This table gives calculated values of the outward shift of the neighbours, maximum shift of a host atom and gap between filled and empty levels for 10 point defects in crystals that contain niobium, with every calculation done in VASP at the r2SCAN level.

\begin{tabular}{lrrrrr}
\hline
crystal & crystal structure & defect & mean outward shift of neighbours (Å) & max. shift of a host atom (Å) & gap between filled and empty levels (eV) \\
\hline
Ta2Nb4AsP5 & Cm & P vacancy (site 2 of 5), cell of 35 atoms & 0.02 & 0.06 & 0.000 \\
LiNbO2 & P6\_3/mmc & Li-on-Nb antisite, cell of 32 atoms & 0.00 & 0.07 & 0.000 \\
NbFeSb & half-Heusler & Nb vacancy, cell of 23 atoms & -0.02 & 0.02 & 0.000 \\
LuNbO4 & P2/c & Nb vacancy, cell of 23 atoms & 0.18 & 0.20 & 0.092 \\
YNbO4 & P2\_1 & O vacancy (site 1 of 4), cell of 23 atoms & 0.08 & 0.29 & 0.259 \\
NbAlPb2O6 & Pmm2 & Pb vacancy, cell of 29 atoms & 0.05 & 0.75 & 0.594 \\
Ta3NbO10 & Pm & O vacancy (site 7 of 10), cell of 27 atoms & 0.95 & 0.95 & 0.640 \\
Sc2TaNbO8 & P2 & O vacancy (site 4 of 4), cell of 23 atoms & -0.01 & 0.06 & 1.015 \\
KNbO3 & Amm2 & Nb vacancy, cell of 29 atoms & -0.23 & 1.55 & 1.490 \\
RbNbO3 & Amm2 & Nb vacancy, cell of 29 atoms & -0.23 & 1.69 & 1.565 \\
\hline
\end{tabular}

The maximum shift of a host atom and the gap between filled and empty levels appear to be linked, since a larger maximum shift of a host atom generally comes with a larger gap between filled and empty levels in this set. An example that breaks the trend is the O vacancy in YNbO4, whose maximum shift of a host atom of 0.29 Å is larger than the 0.06 Å of the O vacancy in Sc2TaNbO8, but whose gap between filled and empty levels of 0.259 eV is smaller than the 1.015 eV of the O vacancy in Sc2TaNbO8. The two ends of the range of maximum shift of a host atom are the Nb vacancy in RbNbO3, with the largest maximum shift of a host atom of 1.69 Å, and the Nb vacancy in NbFeSb, with the smallest maximum shift of a host atom of 0.02 Å.